Using VASP with PBE+U, we computed the volume per atom and net spin moment per atom of 9 crystals that contain oxygen. The table gives the values. Unlike the other columns, the mean atomic mass followed directly from the formula.

<table>
<tr><th>crystal</th><th>structure</th><th>volume per atom (Å³)</th><th>mean atomic mass (u)</th><th>net moment per atom (μB)</th></tr>
<tr><td>VNi3Cu4O8</td><td>R-3m</td><td>9.8</td><td>38</td><td>0.313</td></tr>
<tr><td>Li3FeAs2O8</td><td>C2/c</td><td>11.1</td><td>25</td><td>0.357</td></tr>
<tr><td>Cr4CdNiO8</td><td>Imm2</td><td>11.4</td><td>36</td><td>0.143</td></tr>
<tr><td>CaHfV2O8</td><td>I-4m2</td><td>12.9</td><td>37</td><td>0.000</td></tr>
<tr><td>Sr3CrGa2O8</td><td>P2_1</td><td>13.1</td><td>42</td><td>0.000</td></tr>
<tr><td>La5NiRe3O16</td><td>P-1</td><td>13.1</td><td>63</td><td>0.000</td></tr>
<tr><td>Mn2CuAs2O8</td><td>P2_1/c</td><td>13.5</td><td>35</td><td>0.692</td></tr>
<tr><td>VCu2OF4</td><td>Cmcm</td><td>13.5</td><td>34</td><td>0.125</td></tr>
<tr><td>Nb2V2Pt4O13</td><td>Imm2</td><td>16.2</td><td>61</td><td>0.036</td></tr>
</table>

On the whole, the mean atomic mass tended to be lower where the net spin moment per atom was larger. Comparing VNi3Cu4O8 with VCu2OF4 gave an exception. VNi3Cu4O8 had a larger net spin moment per atom, 0.313 μB against 0.125 μB, and still a mean atomic mass that was higher, 38 u against 34 u.

We saw the same kind of deviation for Nb2V2Pt4O13 and CaHfV2O8. Here Nb2V2Pt4O13 showed the larger net spin moment per atom (0.036 μB, compared with 0.000 μB for CaHfV2O8), but the mean atomic mass computed for Nb2V2Pt4O13, 61 u, was higher than the 37 u computed for CaHfV2O8. For the 3 crystals that contain copper, the mean net spin moment per atom came to 0.377 μB, compared with 0.089 μB for the others.